Crystals that contain gallium: calculated band gap and volume per atom

This memo covers 17 crystals that contain gallium. Their band gap and volume per atom come from PBEsol calculations run in the unnamed plane-wave code and are given in the table that follows.

| crystal | structure | band gap (eV) | volume per atom (Å³) |
|---|---|---|---|
| LiLaGa6 | P4/mmm | 0.00 | 18.556 |
| Ga2In4Sb3As3 | P3m1 | 0.00 | 29.466 |
| YGa2Sb2N5 | I-4m2 | 0.00 | 15.127 |
| Ga3As2N | I-4m2 | 0.00 | 18.297 |
| Ga4In2Sb3As3 | P3m1 | 0.00 | 27.439 |
| Sc3Al3Ga2Ni | P-62m | 0.00 | 16.712 |
| Ga3In3Sb2As2P2 | Pmn2_1 | 0.00 | 26.327 |
| Al3GaSb3P | R3m | 0.37 | 26.609 |
| GaAg2BTe2Se2 | C2 | 0.76 | 23.922 |
| AlGaAg2O4 | P-3m1 | 0.87 | 11.431 |
| AlGa2In3P6 | C222 | 1.15 | 22.677 |
| AlGaInP3 | P1 | 1.35 | 21.868 |
| Y2GaInN4 | R-3m | 1.68 | 12.595 |
| Zn2AlGa2InO8 | C2/m | 2.22 | 10.707 |
| ScAlGa2O6 | P1 | 3.05 | 10.784 |
| GaAl3N4 | Amm2 | 3.12 | 11.145 |
| AlGaO3 | C2/m | 3.33 | 10.078 |

Sorting by band gap and by volume per atom gives broadly opposite orders, since crystals with a larger band gap tend to have a smaller volume per atom. When GaAg2BTe2Se2 and YGa2Sb2N5 are compared, the tendency is reversed: GaAg2BTe2Se2 has the larger band gap, 0.76 eV against 0.00 eV, yet its volume per atom is larger, 23.922 Å³ against 15.127 Å³. With PBEsol, calculated band gaps are usually lower than those measured.